Listed below are 13 crystals of space group R-3c with their band gap, lattice parameter c and volume per atom, as computed with WC in GPAW. The column of mean atomic mass depends only on the formula of each crystal, not on the calculations. Compared with measurement, the band gaps from WC are typically too small.

```
crystal  mean atomic mass (u)  band gap (eV)    c (Å)  volume per atom (Å³)
CaCO3                    20.0           5.07  16.8979                  12.2
InBO3                    34.7           2.88  15.4396                  10.5
ScBO3                    20.8           4.25  15.2068                   9.9
MgCO3                    16.9           5.03  14.9206                   9.3
ZnCO3                    25.1           3.67  14.8607                   9.3
In2O3                    55.5           1.14  14.5172                  12.7
GaBO3                    25.7           3.90  14.2607                   8.7
AlBO3                    17.2           5.82  13.7662                   8.0
Ga2O3                    37.5           2.44  13.5510                  10.0
TeO3                     43.9           1.41  13.0732                  11.6
YGaO3                    41.3           3.79  12.8992                  11.1
ScGaO3                   32.5           3.77  12.8825                  10.5
LuGaO3                   58.5           3.47  12.8336                  10.9
```

The band gap ranges from 1.14 eV for In2O3 to 5.82 eV for AlBO3. Where the mean atomic mass is higher, the band gap is mostly smaller. YGaO3 departs from this tendency: its mean atomic mass is higher than that of InBO3 (41.3 u against 34.7 u), yet its band gap is larger (3.79 eV against 2.88 eV). The series AlBO3 5.82 eV, GaBO3 3.90 eV, InBO3 2.88 eV replaces one element by heavier members of its group, and the band gap drops at each step. For the 3 crystals that contain carbon, the band gap averages 4.59 eV. The remaining crystals average 3.29 eV.